Crystals of space group I4mm that contain indium: formation energy, density and volume per atom

We run SIESTA 5.4.2 with PBE on 14 crystals of space group I4mm that contain indium and report their calculated formation energy, density and volume per atom in the table. The formula alone fixes the mean atomic mass, so the calculations do not affect it. Volumes from PBE tend to come out slightly larger than measured ones, which makes the densities slightly too low.

```
crystal       formation energy (eV/atom)  mean atomic mass (u)  density (g/cm³)  volume per atom (Å³)
Cs2AlInBrCl5                       -1.87                    66              3.4                32.076
LiLa3In4                           -0.44                   110              6.2                29.698
La3ScIn4                           -0.45                   115              6.5                29.233
AlIn4As4P                          -0.07                    82              5.9                23.076
In4BAs4P                            0.19                    80              5.8                22.791
InCuSn                              0.14                    99              7.6                21.771
InCu2AuSn2                          0.04                   113              9.2                20.276
InCu2Au2Bi                         -0.01                   141             11.8                19.778
InCu2Au2Sb                         -0.04                   126             11.1                18.973
InCu2Au2Sn                         -0.08                   126             11.1                18.741
InCu2AgAu2                          0.03                   124             11.4                18.072
SrLaInO4                           -2.52                    58              6.0                15.915
AlIn3Ni2Cu2                        -0.02                    77              8.3                15.495
Al3InNi2Cu2                        -0.30                    55              6.7                13.594
```

Of all entries, InCu2Au2Bi has the highest density, at 11.8 g/cm³, and Cs2AlInBrCl5 has the lowest, at 3.4 g/cm³. Crystals with a higher mean atomic mass mostly have a higher density as well.

LiLa3In4 and AlIn3Ni2Cu2 run against this tendency: LiLa3In4 has the higher mean atomic mass of the two (110 u against 77 u), yet its density, 6.2 g/cm³, is lower than that of AlIn3Ni2Cu2, 8.3 g/cm³. Although the atoms of LiLa3In4 are heavier than those of AlIn3Ni2Cu2, LiLa3In4 has the lower density. Density is mean atomic mass over volume per atom, and the volume per atom of LiLa3In4 (29.698 Å³) exceeds that of AlIn3Ni2Cu2 (15.495 Å³). For the 5 crystals that contain gold, the mean density is 10.9 g/cm³, while the remaining crystals average 6.3 g/cm³.